**Table of distance to the site's neighbours and change in volume per atom for point defects in crystals that contain tungsten**

The table below gives the distance to the site's neighbours and change in volume per atom of 19 point defects in crystals that contain tungsten, calculated with PBE+D3(BJ) in GPAW.

\begin{tabular}{lrrrr}
\hline
crystal & crystal structure & defect & mean distance to neighbours (Å) & change in volume (\%) \\
\hline
WMoTeS3 & P3m1 & Ga-doped, cell of 36 atoms & 2.72 & 0.9 \\
W2TeS3 & R3m & Ga-doped, cell of 24 atoms & 2.58 & 2.0 \\
WMoSe2S2 & P3m1 & P-doped, cell of 24 atoms & 2.42 & -1.4 \\
NbWS4 & P-6m2 & Bi-doped, cell of 24 atoms & 3.03 & 2.8 \\
VWTe2S2 & P3m1 & 12.5\% Br & 2.60 & -1.9 \\
WMo2Se6 & Cm & As-doped, cell of 27 atoms & 2.55 & -1.3 \\
WS2 & P6\_3/mmc & 25\% Br, +2.4\% biaxial strain in the (0001) plane & 2.70 & 4.8 \\
TaW3S8 & P-6m2 & 12.5\% Sb & 2.90 & 2.5 \\
Nb2W2Se5S3 & P3m1 & 6.67\% Cl & 2.51 & -0.4 \\
NbWSe2S2 & P3m1 & Ta-doped, cell of 24 atoms & 2.52 & 1.1 \\
TaW3Se8 & P-6m2 & 12.5\% P & 2.42 & -1.7 \\
ZrPdWS6 & Cm & Bi-doped, cell of 27 atoms & 2.95 & 1.6 \\
WMoSe4 & P-3m1 & 25\% Nb & 2.57 & 0.7 \\
W4Se3S5 & Pm & 25\% In & 2.64 & 6.9 \\
WTeSe & P-6m2 & Mo-doped, cell of 24 atoms & 2.70 & -0.1 \\
W3Se2S4 & P3m1 & I-doped, cell of 36 atoms & 2.80 & 2.1 \\
W4Se5S3 & P3m1 & 20\% Cl & 2.58 & -0.7 \\
WMo3S8 & P-6m2 & 4.17\% Br & 2.63 & 0.7 \\
Nb2WMoS8 & P3m1 & 16.7\% Ta & 2.45 & 0.1 \\
\hline
\end{tabular}

- The change in volume per atom runs from -1.9 % for VWTe2S2 with 12.5% Br up to 6.9 % for W4Se3S5 with 25% In.
- You will see that change in volume per atom and distance to the site's neighbours tend to rise together: where the change in volume per atom is larger, the distance to the site's neighbours is mostly larger as well.
- Nb2WMoS8 with 16.7% Ta and VWTe2S2 with 12.5% Br run against this: Nb2WMoS8 with 16.7% Ta has the larger change in volume per atom (0.1 % against -1.9 %), yet its distance to the site's neighbours is smaller (2.45 Å against 2.60 Å).
- The 15 crystals that contain sulfur have a mean change in volume per atom of 1.4 %. For the others the mean is -0.6 %.